Each row gives one of 17 crystals of two elements. The columns hold the band gap, volume per atom and effective hole mass, as calculated with PBEsol+D3 in SIESTA 5.4.2.

| crystal | structure | band gap (eV) | volume per atom (Å³) | hole mass (mₑ) |
|---|---|---|---|---|
| InSe | P6_3/mmc | 0.301 | 29.0 | 0.10 |
| Na2Te | antifluorite | 2.210 | 30.7 | 0.62 |
| CO2 | C2/c | 6.707 | 7.5 | 1.96 |
| AlAs | wurtzite | 1.720 | 22.9 | 0.30 |
| NaH | rock salt | 3.696 | 13.3 | 1.38 |
| Li3Sb | Fm-3m | 0.708 | 16.6 | 0.27 |
| NaCl | rock salt | 5.157 | 21.8 | 1.24 |
| Li2Te | antifluorite | 2.689 | 21.8 | 0.45 |
| SrO | rock salt | 3.147 | 16.6 | 0.79 |
| MgSe | zinc blende | 2.719 | 25.9 | 0.51 |
| KH | rock salt | 3.239 | 21.6 | 1.05 |
| CaSe | rock salt | 2.042 | 24.9 | 0.37 |
| Sb2Se3 | Pnma | 0.730 | 26.2 | 0.42 |
| MgS | P6_3mc | 3.457 | 22.5 | 0.76 |
| NaI | rock salt | 3.945 | 31.4 | 0.70 |
| AlN | wurtzite | 4.324 | 10.4 | 0.64 |
| ZnS | zinc blende | 2.432 | 19.1 | 0.36 |

- Where the effective hole mass is larger, the band gap is mostly larger too.
- Compare KH with AlN. The effective hole mass of KH is larger, at 1.05 mₑ versus 0.64 mₑ. Its band gap, at 3.239 eV versus 4.324 eV, is smaller all the same.
- The mean effective hole mass is 0.35 mₑ for the 4 crystals that contain selenium. It is 0.81 mₑ for the remaining ones.
- CO2 has the largest effective hole mass in the table, at 1.96 mₑ. InSe has the smallest, at 0.10 mₑ.